## Values of volume per atom and density for a set of crystals that contain indium

Here are 6 crystals that contain indium with their volume per atom and density, calculated with RPBE+D4 using VASP. Only the mean atomic mass is not a result of the calculations, since it follows from the formula.

```
crystal               volume per atom (Å³)  mean atomic mass (u)  density (g/cm³)
In2Au (antifluorite)                 24.01                 142.2             9.84
InP (rock salt)                      20.19                  72.9             6.00
InAs (rock salt)                     22.59                  94.9             6.97
InAs (zinc blende)                   28.45                  94.9             5.54
InAs (wurtzite)                      28.48                  94.9             5.53
InPd (CsCl type)                     17.47                 110.6            10.52
```

Broadly speaking, a crystal with a larger volume per atom has a lower density, but the pattern is not strict. In2Au and InP go the other way. The volume per atom is 24.01 Å³ for In2Au and 20.19 Å³ for InP, so larger for In2Au, but the density of In2Au is higher, 9.84 g/cm³ against 6.00 g/cm³.

The higher density of In2Au comes entirely from mass. Its atoms average 142.2 u, while those of InP average 72.9 u, and this difference outweighs the larger volume per atom of In2Au. Looking at density, InPd comes out highest at 10.52 g/cm³ and InAs (wurtzite) lowest at 5.53 g/cm³. Averaged over the 3 crystals that contain arsenic, the density comes to 6.01 g/cm³. For the rest it is 8.79 g/cm³.